# Volume per atom and density across a set of crystals of two elements

For 9 crystals of two elements, the table gives the volume per atom and density obtained from PBEsol+D4 calculations in GPAW 26.7.0. The mean atomic mass is not a calculated result but follows from the formula.

| crystal | structure | volume per atom (Å³) | mean atomic mass (u) | density (g/cm³) |
|---|---|---|---|---|
| CuO | Cccm | 10.63 | 39.8 | 6.21 |
| ZrO2 | fluorite | 10.64 | 41.1 | 6.41 |
| CoSi2 | fluorite | 12.37 | 38.4 | 5.15 |
| Cu3Ge | P-6m2 | 12.55 | 65.8 | 8.71 |
| InRh | CsCl type | 15.96 | 108.9 | 11.33 |
| TiAl | WC type | 15.97 | 37.4 | 3.89 |
| WS2 | P6_3/mmc | 16.91 | 82.7 | 8.12 |
| Nb3Sn | Pm-3n | 17.84 | 99.4 | 9.25 |
| CdS | zinc blende | 24.14 | 72.2 | 4.97 |

Where the mean atomic mass is higher, the density is usually higher too. Compare CdS and CuO. Although the mean atomic mass of CdS is higher (72.2 u against 39.8 u), its density (4.97 g/cm³) is lower than the 6.21 g/cm³ of CuO. The lower density of CdS comes from its volume per atom of 24.14 Å³, compared with 10.63 Å³ for CuO. This outweighs the greater mass of its atoms.